For 12 crystals that contain cadmium we calculated the density, elastic constant C13 and bulk modulus with Stillinger-Weber in LAMMPS 22 Jul 2025, and the table collects those values.

| crystal | structure | density (g/cm³) | C13 (GPa) | bulk modulus (GPa) |
|---|---|---|---|---|
| Zn4Cd4SeS7 | P3m1 | 4.66 | 45.53 | 75.20 |
| Zn2Cd3TeS4 | I-4m2 | 4.96 | 50.43 | 69.10 |
| ZnCd3SeS3 | R3m | 4.94 | 35.59 | 64.84 |
| Zn5Cd2Se7 | R3m | 5.44 | 37.19 | 62.37 |
| Cd4SeS3 | P3m1 | 5.08 | 30.11 | 59.11 |
| Cd2SeS | R3m | 5.32 | 30.07 | 57.22 |
| Zn5CdTe6 | P3m1 | 5.70 | 33.74 | 50.30 |
| Zn2CdHgTe4 | P3m1 | 6.40 | 31.89 | 48.25 |
| ZnCdTe2 | P-4m2 | 5.79 | 35.47 | 47.59 |
| Cd3HgTe3S | P3m1 | 6.29 | 29.78 | 46.53 |
| CdHg4Te4Se | R3m | 7.66 | 30.84 | 43.99 |
| Cd4HgTe5 | I-4 | 6.31 | 32.90 | 42.56 |

- There's a tendency here in the other direction. Where the density is higher, the bulk modulus is usually lower.
- Not every crystal fits, though. Zn2CdHgTe4 has a density of 6.40 g/cm³ against 6.29 g/cm³ for Cd3HgTe3S, but its bulk modulus, at 48.25 GPa, is higher than the 46.53 GPa of Cd3HgTe3S.
- Among these crystals, CdHg4Te4Se has the highest density, 7.66 g/cm³, while Zn4Cd4SeS7 has the lowest, 4.66 g/cm³.